For 8 crystals of space group P-3m1 that contain carbon, the table reports the formation energy and lattice parameter a. All entries come from revPBE calculations that we run in SIESTA.

```
crystal  formation energy (eV/atom)  a (Å)
Lu2MgC2                       -0.04  4.172
MgSc2C2                       -0.17  3.993
MgTl2C2                        1.28  3.751
MgAl2C2                       -0.10  3.409
TaVC2                         -0.26  3.054
VWC2                          -0.12  2.925
VMoC2                         -0.13  2.913
MgB2C2                         0.00  2.846
```

The entries do not reveal a consistent dependence of the formation energy on the lattice parameter a. The lattice parameter a ranges from 2.846 Å for MgB2C2 to 4.172 Å for Lu2MgC2.